Listed below are the density of states near the Fermi level and Fermi velocity of 15 crystals of the NiAs type. All values are calculated, with LAK as the method and VASP as the program. The structures used here were relaxed beforehand with PBE.

| crystal | DOS within 0.2 eV of the Fermi level (states/eV per atom) | mean Fermi velocity (×10⁵ m/s) |
|---|---|---|
| TiSb | 0.773 | 2.302 |
| CoIr | 0.718 | 4.421 |
| CdAs | 0.601 | 6.356 |
| AlCo | 0.566 | 4.288 |
| SiSn | 0.483 | 9.863 |
| MoN | 0.462 | 7.157 |
| NiSb | 0.441 | 6.675 |
| PdSb | 0.434 | 8.063 |
| PtSb | 0.429 | 7.772 |
| MnAs | 0.416 | 5.707 |
| CrSe | 0.359 | 3.326 |
| AuSn | 0.309 | 11.872 |
| MgAu | 0.284 | 10.322 |
| AgAu | 0.266 | 9.221 |
| ZnAu | 0.239 | 11.023 |

Of the crystals in the table, TiSb has the highest density of states near the Fermi level, at 0.773 states/eV per atom, and ZnAu the lowest, at 0.239 states/eV per atom. Crystals with a higher Fermi velocity tend to have a lower density of states near the Fermi level, although the relation is not strict. One departure from the trend concerns SiSn and CrSe. With a Fermi velocity of 9.863 ×10⁵ m/s, SiSn lies above CrSe at 3.326 ×10⁵ m/s, but its density of states near the Fermi level, 0.483 states/eV per atom, is higher than that of CrSe, 0.359 states/eV per atom. Likewise, MoN has a higher Fermi velocity than MnAs (7.157 ×10⁵ m/s and 5.707 ×10⁵ m/s, respectively), while the density of states near the Fermi level of MoN, 0.462 states/eV per atom, is higher than the value of 0.416 states/eV per atom found for MnAs. The series NiSb 0.441 states/eV per atom, PdSb 0.434 states/eV per atom, PtSb 0.429 states/eV per atom differs only in one element, taken from successive rows of the same group. Its density of states near the Fermi level falls throughout.